This table gives 14 crystals of space group C2/m that contain gallium with their volume per atom and density, calculated in UPET with PET-MAD-S 1.6. Mean atomic mass is not a calculated result. It follows from the formula.

```
crystal       volume per atom (Å³)  mean atomic mass (u)  density (g/cm³)
AlGaW2B2                    11.493                 81.00           11.703
TaNbGa6                     15.571                 86.52            9.227
Ga4Ru3                      16.267                 83.16            8.489
NbVGa6                      15.034                 70.27            7.762
HfZn3AlGa2                  17.799                 77.29            7.211
ScTi4TaGa8                  16.292                 69.65            7.099
Y2ScAlGa4N8                 11.013                 40.04            6.038
GaAlN2                       8.796                 31.18            5.886
Sc4GaInN6                   11.261                 37.37            5.510
YSc8Ga2InN12                11.445                 36.29            5.265
NaMgGa8                     19.254                 60.51            5.218
Sc3AlGa2N6                  10.225                 32.11            5.215
Al3Ga2                      16.309                 44.08            4.488
Li2AlGaO4                    8.402                 21.82            4.313
```

Of all entries, AlGaW2B2 has the highest density, 11.703 g/cm³, and Li2AlGaO4 the lowest density, 4.313 g/cm³. Density tends to be higher where mean atomic mass is higher.

One exception: the mean atomic mass of Al3Ga2 is higher than that of GaAlN2, 44.08 u against 31.18 u, yet its density, 4.488 g/cm³, is lower than 5.886 g/cm³. Al3Ga2 is less dense than GaAlN2 despite its heavier atoms. They take up more room: 16.309 Å³ per atom against 8.796 Å³.

These results do not tell whether every crystal here can be made, and some exist only on paper.